Calculations with PBE+rVV10L in VASP gave the density of states near the Fermi level, density and volume per atom of the 11 crystals that contain germanium listed here. The mean atomic mass required no calculation. It was determined from the formula of each crystal.

```
crystal      structure  mean atomic mass (u)  DOS within 0.2 eV of the Fermi level (states/eV per atom)  density (g/cm³)  volume per atom (Å³)
NiGe         CsCl type                 65.66                                                       0.53              8.4                  13.0
Ni3PdSi2Ge2         Pm                 60.49                                                       0.29              7.4                  13.6
WSiGe             I4mm                 94.85                                                       0.16             10.9                  14.5
WGe2            I4/mmm                109.70                                                       0.29             11.8                  15.4
Pd4SiGe3          I4mm                 83.96                                                       0.25              9.0                  15.6
TiWGe             I4mm                101.45                                                       0.46             10.8                  15.6
Zr2SiGe         Pmn2_1                 70.79                                                       0.24              6.4                  18.3
Si4Ge4PbC          R3m                 62.21                                                       0.24              4.9                  21.1
ZnGeAs2            R3m                 71.96                                                       0.17              5.1                  23.4
V3Ge4Sn          P-43m                 70.26                                                       1.04              4.8                  24.5
GaGe2SbTe5        P3m1                108.30                                                       0.28              6.3                  28.3
```

As a tendency, the volume per atom was smaller for crystals with a higher density. WGe2 and NiGe did not follow this tendency. WGe2 had the higher density of the two (11.8 g/cm³ against 8.4 g/cm³), but its volume per atom of 15.4 Å³ was larger than the 13.0 Å³ of NiGe. Its mean atomic mass of 109.70 u, against 65.66 u for NiGe, made WGe2 the denser crystal even though its volume per atom was larger.